Table of surface energy and mean nearest-neighbour distance for films with (100) faces

We calculated the surface energy and mean nearest-neighbour distance of 10 films with (100) faces. The method was MACE-MPA-0, and the program was MACE. The results are in the table.

```
crystal,crystal structure,film,surface energy (J/m²),mean nearest-neighbour distance (Å)
YSc4N5(100),C2/m,9.4 Å,2.55,2.12
PbO2(100),Pbcn,10.1 Å,0.86,2.15
MgZn4S5(100),I-4,12.8 Å,0.83,2.29
Ni3Sn(100),Pmmn,8.4 Å,1.54,2.57
SrNiCuAs2(100),I-4m2,8.3 Å,0.78,2.51
Mg2ZnO3(100),C2/m,12.8 Å,0.68,2.13
La4InTe3(100),I4/mmm,12.8 Å,0.46,3.20
GaIn2Te3(100),C2/m,6.4 Å,0.26,2.97
CoPtSiGe(100),Pmn2_1,5.2 Å,1.54,2.33
ScNbB2(100),Pmn2_1,6.3 Å,2.34,2.06
```

The mean nearest-neighbour distance ranged from 2.06 Å for ScNbB2(100) to 3.20 Å for La4InTe3(100). A larger mean nearest-neighbour distance generally went with a lower surface energy. This was a tendency, not a strict rule. Ni3Sn(100) went against this. Its mean nearest-neighbour distance was larger than that of Mg2ZnO3(100) (2.57 Å against 2.13 Å). Yet its surface energy was higher: 1.54 J/m² against 0.68 J/m².